**Crystals of space group R-3: density, minimum direct gap and mean nearest-neighbour distance**

The table below gives the density, minimum direct gap and mean nearest-neighbour distance of 19 crystals of space group R-3, calculated with PBEsol in Quantum ESPRESSO. Unlike the other values, the mean atomic mass is fixed by the formula and was not calculated.

\begin{tabular}{lrrrr}
\hline
crystal & mean atomic mass (u) & density (g/cm³) & minimum direct gap (eV) & mean nearest-neighbour distance (Å) \\
\hline
CsNbF6 & 42 & 3.777 & 5.660 & 2.0561 \\
CsAlC2O6 & 28 & 3.578 & 4.870 & 1.5215 \\
YAlO3 & 33 & 4.875 & 4.814 & 1.9652 \\
ScAlO3 & 24 & 3.977 & 4.632 & 1.9216 \\
La2MgGeO6 & 47 & 6.738 & 4.557 & 2.0129 \\
La2MgHfO6 & 58 & 7.471 & 4.524 & 2.1161 \\
HfCdB2O6 & 41 & 6.264 & 4.455 & 1.5454 \\
GePbB2O6 & 40 & 5.987 & 4.320 & 1.5499 \\
LaAlO3 & 43 & 5.785 & 4.193 & 1.9963 \\
La2MgSiO6 & 43 & 6.487 & 4.192 & 1.9511 \\
NaNbO3 & 33 & 4.233 & 4.141 & 1.9881 \\
Ba2LaTaO6 & 69 & 7.232 & 3.854 & 2.1716 \\
Li3AlH6 & 5 & 1.045 & 3.656 & 1.7862 \\
Ca3WO6 & 40 & 4.850 & 3.398 & 2.0383 \\
SrSnO3 & 51 & 5.771 & 3.247 & 2.1425 \\
La2SnPbO6 & 70 & 7.317 & 2.863 & 2.1797 \\
LiNbCl6 & 39 & 2.786 & 2.205 & 2.3801 \\
LiVF3 & 23 & 3.767 & 2.005 & 1.9300 \\
TaPb2BiO6 & 90 & 10.047 & 1.939 & 2.1370 \\
\hline
\end{tabular}

Of the crystals listed, TaPb2BiO6 has the highest density (10.047 g/cm³) and Li3AlH6 the lowest density (1.045 g/cm³). Where the mean atomic mass is higher, the density is generally higher too.

Compare CsNbF6 with YAlO3: the mean atomic mass is 42 u for CsNbF6 and 33 u for YAlO3, so higher for CsNbF6, whereas the density of CsNbF6, 3.777 g/cm³, is lower than that of YAlO3, 4.875 g/cm³. CsNbF6 is less dense than YAlO3 even though its atoms weigh more on average. Each atom occupies more space (18.7 Å³ compared with 11.2 Å³), and as density is the mean atomic mass over the volume per atom, this is what decides it. Averaged over the 3 crystals that contain lithium, the density is 2.533 g/cm³. For the others the mean is 5.899 g/cm³. Replacing one element by the next in its group raises the density each time: ScAlO3 3.977 g/cm³, YAlO3 4.875 g/cm³, LaAlO3 5.785 g/cm³.